**Outward shift of the neighbours, density of states near the Fermi level, maximum shift of a host atom and defect formation energy of phosphorus vacancies**

The table below lists the outward shift of the neighbours, density of states near the Fermi level, maximum shift of a host atom and defect formation energy of 7 phosphorus vacancies, all calculated with PBEsol in the unnamed plane-wave code.

```
crystal	crystal structure	defect	mean outward shift of neighbours (Å)	DOS within 0.4 eV of the Fermi level (states/eV per atom)	max. shift of a host atom (Å)	defect formation energy (eV)
CsMn2P2	I4/mmm	P vacancy, cell of 24 atoms	-0.011	0.67	0.06	3.612
Cr2WP3	P-6m2	P vacancy (next to 6 Cr), cell of 23 atoms	0.038	0.71	0.10	3.158
SrZrNi4P4	C2/m	P vacancy (site 1 of 2), cell of 29 atoms	0.100	0.45	0.37	2.586
TiP	rock salt	P vacancy, cell of 31 atoms	0.143	0.63	0.14	2.281
In4As2PN	R3m	P vacancy, cell of 31 atoms	-0.202	0.16	0.83	1.806
WP2	C2/m	P vacancy (6-fold site), cell of 35 atoms	-0.021	0.40	0.16	1.778
InBP2	R3m	P vacancy (4-fold site), cell of 27 atoms	0.325	0.14	0.42	-0.440
```

There is no obvious link between defect formation energy and outward shift of the neighbours among these crystals. At the top end of the outward shift of the neighbours range sits the P vacancy in InBP2 with 0.325 Å, and at the bottom end sits the P vacancy in In4As2PN with -0.202 Å. For the defects, charge is zero, and energies are for exchanging atoms with the pure elements.